Below are mean nearest-neighbour distance, work function and surface energy of 14 films that contain tungsten. We calculated them with the unnamed code at the PBEsol level.

```
crystal	crystal structure	film	mean nearest-neighbour distance (Å)	work function (eV)	surface energy (J/m²)
RuWO4(010)	Cmmm	6.8 Å	1.9389	5.47	1.24
TiIr2WO8(010)	Immm	9.7 Å	1.9233	5.51	1.56
WGe2(101)	I4/mmm	9.2 Å	2.6326	4.81	1.72
WP2(100)	C2/m	11.1 Å	2.4019	4.71	1.80
TaW2Si6(100)	C2/m	7.9 Å	2.5491	4.34	2.53
WMoSi4(110)	Imma	5.9 Å	2.4249	4.91	2.75
WMo2(001)	Cmcm	4.4 Å	2.5521	4.56	3.15
Ir3W(10-10)	P6_3/mmc	4.8 Å	2.6288	5.07	3.30
TaW6(010)	Fmmm	9.0 Å	2.6894	4.89	3.46
W6Mo(110)	C2/m	4.3 Å	2.4930	4.64	3.63
W2Mo(10-10)	CdI2 type	3.9 Å	2.4639	4.34	3.65
W2C(001)	Pbcn	7.8 Å	2.0746	4.06	3.77
TaW(100)	Cmmm	11.2 Å	2.6963	4.12	3.80
W5Mo2(100)	Fmmm	7.9 Å	2.5685	4.32	4.11
```

The work function and the surface energy tend to move in opposite directions. Ir3W(10-10) and WP2(100) go against this tendency. Ir3W(10-10) has the larger work function (5.07 eV against 4.71 eV), but its surface energy is higher (3.30 J/m² against 1.80 J/m²). Likewise, TaW6(010) and TaW2Si6(100) do not follow the tendency. The work function is larger for TaW6(010) (4.89 eV) than for TaW2Si6(100) (4.34 eV). The surface energy of TaW6(010) is nonetheless higher (3.46 J/m² vs. 2.53 J/m²). TaW2Si6(100) has a work function of 4.34 eV and W5Mo2(100) one of 4.32 eV. Their surface energy values, 2.53 J/m² and 4.11 J/m², lie well apart.